The table below lists 13 point defects in crystals that contain phosphorus with their change in volume per atom and distance to the site's neighbours, all calculated with PBE in ABINIT 10.8.3.

| crystal | crystal structure | defect | change in volume (%) | mean distance to neighbours (Å) |
|---|---|---|---|---|
| GaInAsP | P3m1 | 25% Si | 0.4 | 2.5206 |
| Al2Ga4PN5 | P3m1 | 20% O | 2.6 | 1.9893 |
| Al4AsP3 | Amm2 | 25% Pb | 10.0 | 2.7107 |
| AlGa3Sb3P | Cm | 16.7% Ge | 1.0 | 2.6622 |
| AlGa2PN2 | Cm | 25% Zn | 0.2 | 2.1584 |
| AlGa5PN5 | P3m1 | 20% O | 3.2 | 2.0678 |
| Al2PN | R3m | 25% Si | -3.3 | 1.7702 |
| AlIn3P4 | P-42m | 25% Se, −2.4% biaxial strain in the (001) plane | 4.9 | 2.6711 |
| Al4Ga4P3N5 | Pm | 20% C | 0.6 | 2.0248 |
| AlGa2B2P5 | R3m | Sn-doped, cell of 30 atoms | 2.3 | 2.5097 |
| Al3Ga3AsP5 | Pmm2 | Sn-doped, cell of 24 atoms | 3.3 | 2.6208 |
| GaBP2 | P-4m2 | Zn-doped, cell of 32 atoms | -0.6 | 2.3013 |
| AlGa5As5P | P3m1 | 20% Te | 6.3 | 2.7358 |

There is a tendency for the change in volume per atom to be larger where the distance to the site's neighbours is larger. Compare GaInAsP with 25% Si with Al2Ga4PN5 with 20% O: at 2.5206 Å against 1.9893 Å, the distance to the site's neighbours of GaInAsP with 25% Si is larger, while its change in volume per atom of 0.4 % is smaller than the 2.6 % of Al2Ga4PN5 with 20% O. AlGa5As5P with 20% Te has the largest distance to the site's neighbours in the table at 2.7358 Å, and Al2PN with 25% Si the smallest distance to the site's neighbours at 1.7702 Å.